For 15 crystals that contain beryllium, the table gives the volume per atom and elastic constant C13 calculated with PBEsol in VASP 6.6.1.

| crystal | volume per atom (Å³) | C13 (GPa) |
|---|---|---|
| BeH2 (rutile) | 5.6 | 39.73 |
| BeH2 (P3_121) | 7.2 | 12.04 |
| BeSO4 (I-4) | 11.9 | 24.91 |
| CsBe4P3 (P4/mmm) | 16.6 | 25.63 |
| Li2Be2SbAs (P-6m2) | 17.0 | 12.23 |
| Zn3BeS4 (P3m1) | 18.0 | 47.70 |
| Be3Cd3SeS5 (P3m1) | 19.7 | 47.85 |
| HfBeAg2S4 (I-42m) | 20.4 | 64.20 |
| Y2Be3As4 (P-6m2) | 21.2 | 29.71 |
| BeSnAs2 (I-42d) | 22.0 | 45.71 |
| ZnBeTeSe (R3m) | 22.4 | 32.92 |
| BeCd3SeS3 (R3m) | 22.9 | 45.92 |
| K2Be2BiAs (P-6m2) | 25.6 | 7.71 |
| BeCd2Te3 (P3m1) | 30.1 | 31.29 |
| MgBeHg2Te4 (P3m1) | 31.2 | 28.64 |

The highest elastic constant C13 in the table belongs to HfBeAg2S4 (64.20 GPa), the lowest to K2Be2BiAs (7.71 GPa). No clear relation between elastic constant C13 and volume per atom can be seen in this table. Averaged over the 5 crystals that contain sulfur, the elastic constant C13 is 46.12 GPa. For the rest it is 26.56 GPa.